### Values of substitution energy, distance to the site's neighbours and change in volume per atom obtained for silver-doped crystals that contain tellurium

The table below lists the substitution energy, distance to the site's neighbours and change in volume per atom of 9 silver-doped crystals that contain tellurium, as calculated with PBEsol in the unnamed plane-wave code.

```
crystal        crystal structure                      defect  substitution energy (eV)  mean distance to neighbours (Å)  change in volume (%)
MgCu2GeTe4                 I-42m  Ag-doped, cell of 40 atoms                       0.1                           2.7180                  1.07
CdCu2SnTe2Se2               Fmm2  Ag-doped, cell of 32 atoms                       0.1                           2.6523                  1.42
Cu3SbTe4                   I-42m  Ag-doped, cell of 32 atoms                       0.2                           2.7004                  1.32
Hg4TeSe3                    P3m1  Ag-doped, cell of 32 atoms                       0.4                           2.6572                 -1.15
ZnHg2Te3                      C2  Ag-doped, cell of 24 atoms                       0.4                           2.7013                 -1.78
CdHg4Te5                   I-4m2  Ag-doped, cell of 30 atoms                       0.6                           2.7273                 -1.14
Zn5Te4Se                     R3m  Ag-doped, cell of 40 atoms                       1.2                           2.6859                  0.27
Zn4CdTe4Se                  Imm2  Ag-doped, cell of 50 atoms                       1.2                           2.6593                 -0.56
SrGa2Te4                    Cccm  Ag-doped, cell of 28 atoms                       4.4                           3.5765                 -2.29
```

On the whole, where the substitution energy was higher, the change in volume per atom was smaller. This tendency did not hold for Ag-doped Zn5Te4Se and Ag-doped Hg4TeSe3. Although Ag-doped Zn5Te4Se had the higher substitution energy (1.2 eV against 0.4 eV), its change in volume per atom of 0.27 % was larger than the -1.15 % of Ag-doped Hg4TeSe3.

The tendency was likewise broken by Ag-doped Zn4CdTe4Se relative to Ag-doped ZnHg2Te3. With 1.2 eV, the substitution energy of Ag-doped Zn4CdTe4Se was higher than the 0.4 eV of Ag-doped ZnHg2Te3, whereas the change in volume per atom of Ag-doped Zn4CdTe4Se was larger, at -0.56 % compared with -1.78 %. A mean substitution energy of 0.1 eV was found for the 3 crystals that contain copper, against 1.4 eV for the rest. Defect energies were computed for neutral defects, with atoms exchanged against the pure elements.